**Exercise: mean nearest-neighbour distance, formation energy and maximum zone-centre phonon frequency without LO shift of crystals of space group P-6m2**

The table lists 7 crystals of space group P-6m2 together with their mean nearest-neighbour distance, formation energy and maximum zone-centre phonon frequency without LO shift. All values were calculated with PET-OMat-S in UPET.

```
crystal      mean nearest-neighbour distance (Å)  formation energy (eV/atom)  max. phonon at Γ, no LO shift (cm⁻¹)
Rb4CuAsBr3                                 3.189                     -1.1693                                396.41
Ba3BiP                                     3.227                     -0.7718                                201.48
TaZnN2                                     2.191                     -0.4881                                647.02
ZrIr6Si3Ge3                                2.512                     -0.3059                                410.81
InNi4Sb                                    2.523                     -0.0802                                247.29
RuMo2N3                                    2.138                     -0.0575                                604.39
RuWCN                                      2.152                      0.3085                                608.13
```

For RuWCN the formation energy is 0.3085 eV/atom, the highest value in the table. For Rb4CuAsBr3 it is -1.1693 eV/atom, the lowest value. The formation energy and the mean nearest-neighbour distance are roughly opposed here. A higher formation energy generally comes with a smaller mean nearest-neighbour distance. An example against the trend is InNi4Sb compared with TaZnN2. With -0.0802 eV/atom against -0.4881 eV/atom, InNi4Sb has the higher formation energy. Its mean nearest-neighbour distance, however, is larger: 2.523 Å against 2.191 Å. Of the crystals in the table, 3 contain nitrogen. Their average formation energy is -0.0790 eV/atom. For the remaining crystals the average is -0.5818 eV/atom.